For 11 films that contain caesium we calculated the surface energy, band gap, ionisation energy and mean nearest-neighbour distance with r2SCAN, running the unnamed code, and the results are summarised below.

| crystal | crystal structure | film | surface energy (J/m²) | band gap (eV) | ionisation energy (eV) | mean nearest-neighbour distance (Å) |
|---|---|---|---|---|---|---|
| Cs2SiF6(110) | Fm-3m | 9.4 Å | 0.2 | 7.396 | 8.2 | 2.0045 |
| Cs3AlF6(110) | Fm-3m | 9.8 Å | 0.3 | 5.756 | 7.0 | 2.1612 |
| Cs2TeCl6(111) | Fm-3m | 6.0 Å | 0.1 | 3.039 | 6.2 | 2.7911 |
| CsIBr2(11-20) | R-3m | 9.6 Å | 0.1 | 1.988 | 6.0 | 2.9772 |
| CsCN(010) | Amm2 | 17.2 Å | 0.2 | 4.775 | 6.0 | 1.8691 |
| Cs2YAgF6(110) | Fm-3m | 13.3 Å | 0.3 | 3.151 | 6.0 | 2.3645 |
| CsAg3S2(100) | C2/m | 14.6 Å | 0.4 | 0.823 | 4.1 | 2.6497 |
| Cs2TlMoF6(110) | Fm-3m | 13.5 Å | 0.2 | 1.746 | 3.5 | 2.2881 |
| CsCd4P3(11-20) | R-3m | 4.3 Å | 0.4 | 1.381 | 3.4 | 2.6407 |
| Cs2O(11-20) | R-3m | 6.2 Å | 0.2 | 1.120 | 2.3 | 2.6416 |
| Cs4CdAsP(11-20) | R3m | 12.4 Å | 0.2 | 0.720 | 2.2 | 3.0678 |

At the top end, Cs2SiF6(110) reaches an ionisation energy of 8.2 eV, and at the bottom end Cs4CdAsP(11-20) has 2.2 eV. The ionisation energy generally follows the band gap: where one is larger, the other is usually higher.

One exception is CsCN(010), whose band gap of 4.775 eV is larger than the 3.039 eV of Cs2TeCl6(111), whilst its ionisation energy, 6.0 eV, is lower than 6.2 eV. Averaged over the 4 crystals that contain fluorine, the ionisation energy is 6.2 eV. For the others it is 4.3 eV.